In a series of GPAW calculations with PBE, the formation energy, Fermi velocity and mean nearest-neighbour distance were determined for 13 crystals that contain rhenium, and the table summarizes the outcome.

```
crystal   structure  formation energy (eV/atom)  mean Fermi velocity (×10⁵ m/s)  mean nearest-neighbour distance (Å)
NbRe           Cmmm                       -0.16                           6.884                                 2.76
TaRe           Cmmm                       -0.18                           6.435                                 2.74
TaNbRe2        P2/m                       -0.17                           6.249                                 2.75
RuRe           R-3m                        0.05                           5.504                                 2.73
TiTaRe2        P2/m                       -0.26                           5.178                                 2.69
InAgPdRe      F-43m                        0.52                           5.012                                 2.82
Ta2RuRe     Heusler                       -0.35                           4.435                                 2.76
CrRe2         P-3m1                        0.19                           4.238                                 2.65
ReMo           P3m1                        0.21                           3.691                                 2.74
PtRe           Pmma                       -0.05                           3.514                                 2.71
CoCuRePb      F-43m                        0.79                           2.888                                 2.71
ZnNi2Re        Pmmm                       -0.01                           2.612                                 2.56
MgReAs2         R3m                        0.33                           2.468                                 2.44
```

At the upper end of the Fermi velocity values stands NbRe with 6.884 ×10⁵ m/s, and at the lower end stands MgReAs2 with 2.468 ×10⁵ m/s. As a rule, though not without exceptions, the crystals with a higher Fermi velocity are also those with a larger mean nearest-neighbour distance. One pair that departs from this trend is TaRe and InAgPdRe. Although the Fermi velocity of TaRe is higher (6.435 ×10⁵ m/s compared with 5.012 ×10⁵ m/s), its mean nearest-neighbour distance of 2.74 Å is smaller than the 2.82 Å found for InAgPdRe. In the results for TiTaRe2 and ReMo, the expected ordering is broken once more, as the mean nearest-neighbour distance of TiTaRe2, 2.69 Å, is smaller than the 2.74 Å of ReMo, even though TiTaRe2 has the higher Fermi velocity, with 5.178 ×10⁵ m/s compared with 3.691 ×10⁵ m/s. For the 4 crystals that contain tantalum, the mean Fermi velocity is 5.574 ×10⁵ m/s, and for all other crystals in the table it is 4.090 ×10⁵ m/s.